For each of 11 sulfur-doped crystals the table gives distance to the site's neighbours and density of states near the Fermi level from LDA calculations run in VASP 6.6.1.

```
crystal	crystal structure	defect	mean distance to neighbours (Å)	DOS within 0.4 eV of the Fermi level (states/eV per atom)
TaNbVN3	P3m1	S-doped, cell of 24 atoms	2.2673	0.18
NbW2C2N	P3m1	S-doped, cell of 24 atoms	2.3138	0.18
Al5BP2N4	P3m1	S-doped, cell of 48 atoms	1.9980	0.16
WMoC2	P-3m1	S-doped, cell of 36 atoms	2.3112	0.27
GaInSbAs	P3m1	S-doped, cell of 36 atoms	2.5881	0.18
ZrHfCN	P3m1	S-doped, cell of 36 atoms	2.4331	0.31
Sc2ZrAs2Se2	Pmmm	S-doped, cell of 28 atoms	2.5764	0.36
Mg2SnPCl3	P4/mmm	S-doped, cell of 28 atoms	2.7401	0.14
TaNbC2	P-6m2	S-doped, cell of 32 atoms	2.3196	0.41
PdTeSe	P3m1	S-doped, cell of 27 atoms	2.4622	0.41
HfNbCN	R3m	S-doped, cell of 28 atoms	2.4287	0.32
```

No pattern connecting distance to the site's neighbours and density of states near the Fermi level emerges from this table.